For this exercise we take 7 crystals of space group P-3 that contain nitrogen and tabulate their volume per atom and band gap, values that were calculated with PBEsol using VASP 6.6.1.

| crystal | volume per atom (Å³) | band gap (eV) |
|---|---|---|
| Li14P2N6O3 | 8.8 | 3.770 |
| Sr3Si6N2O12 | 12.7 | 4.490 |
| ThLi2N2 | 12.8 | 2.112 |
| BaSr2Si6N2O12 | 13.0 | 4.655 |
| Ba3P6N8O6 | 13.1 | 4.491 |
| Ta4CN | 13.3 | 0.000 |
| Ba3Si6N2O12 | 13.7 | 4.647 |

Of all the crystals in the table, Ba3Si6N2O12 has the largest volume per atom, 13.7 Å³, and Li14P2N6O3 the smallest, 8.8 Å³. No clear connection between the volume per atom and the band gap can be read from these values. The crystals Sr3Si6N2O12 and ThLi2N2 have nearly the same volume per atom, 12.7 Å³ and 12.8 Å³, yet their band gap differs clearly: 4.490 eV against 2.112 eV.